### Calculated change in volume per atom and density of states near the Fermi level for point defects in crystals that contain sulfur

The 16 point defects in crystals that contain sulfur in the following table were each treated with rev-vdW-DF2 in Quantum ESPRESSO, and the table shows the calculated change in volume per atom and density of states near the Fermi level.

```
crystal	crystal structure	defect	change in volume (%)	DOS within 0.4 eV of the Fermi level (states/eV per atom)
Nb2CS2	R-3m	P-doped, cell of 35 atoms	-0.467	0.29
TaMo3S8	P-6m2	P-doped, cell of 36 atoms	-0.418	0.29
TiMoTe2S2	P3m1	P-doped, cell of 24 atoms	-0.161	0.53
NbSnSe2S2	P3m1	Ta-doped, cell of 24 atoms	0.083	0.37
PtSnTe2S2	P2/m	25% Br	0.147	0.34
TiMoS4	P-6m2	11.1% Nb	0.177	0.30
TiSn2S6	P-31m	25% Sb	0.517	0.27
TaWS4	P-6m2	As-doped, cell of 24 atoms	0.673	0.37
TiSn2Se3S3	P3m1	12.5% Bi	1.072	0.23
Pt3Se5S	Cm	Sb-doped, cell of 27 atoms	1.232	0.28
Cu2TeS	P4mm	12.5% Br	2.356	0.58
Pt2Se3S	P3m1	16.7% Br	2.443	0.37
NbW3SeS7	P3m1	14.3% Sb	2.966	0.36
TaW3S8	Pmm2	In-doped, cell of 24 atoms	3.771	0.49
PdPtS4	P2/m	Sb-doped, cell of 24 atoms	3.966	0.28
Nb2WMoS8	Pmm2	25% Bi	4.023	0.43
```

The largest change in volume per atom here is that of Nb2WMoS8 with 25% Bi, 4.023 %, and the smallest is found for P-doped Nb2CS2, -0.467 %. The change in volume per atom and the density of states near the Fermi level do not appear to be related in any clear way for these crystals. The mean change in volume per atom is 2.858 % among the 4 crystals that contain tungsten and 0.912 % among the remainder. Although the change in volume per atom of Sb-doped PdPtS4 (3.966 %) is almost equal to that of Nb2WMoS8 with 25% Bi (4.023 %), their densities of states near the Fermi level differ clearly, at 0.28 states/eV per atom and 0.43 states/eV per atom.